Calculations with vdW-DF-cx in Quantum ESPRESSO 7.5 provided the minimum direct gaps of the 7 crystals that contain gallium in the table. The structures used in these calculations had previously been relaxed with r2SCAN. Values of the mean atomic mass were obtained from the formula, not from the calculations.

```
crystal          minimum direct gap (eV)  mean atomic mass (u)
GaAgSnS4 (I-4)                       1.5                  60.6
Y2GaIn3N6 (Cm)                       1.0                  56.3
GaAgO2 (R-3m)                        1.8                  52.4
GaAuSnS4 (I-4)                       0.9                  73.4
NaGaSnS4 (I-4)                       2.4                  48.5
Al2GaAs3 (P3m1)                      1.1                  58.1
LiGaSnS4 (I-4)                       2.2                  46.2
```

For most pairs of crystals in the table, the one with the higher mean atomic mass has the smaller minimum direct gap. One deviation concerns GaAgSnS4 and Y2GaIn3N6: with 60.6 u against 56.3 u, GaAgSnS4 has the higher mean atomic mass, yet its minimum direct gap, 1.5 eV, is larger than the 1.0 eV of Y2GaIn3N6. The largest minimum direct gap in the table is found for NaGaSnS4, with 2.4 eV. The smallest minimum direct gap is that of GaAuSnS4, with 0.9 eV. It cannot be concluded from these calculations that all of the crystals can be made. Some have not been realized outside computation.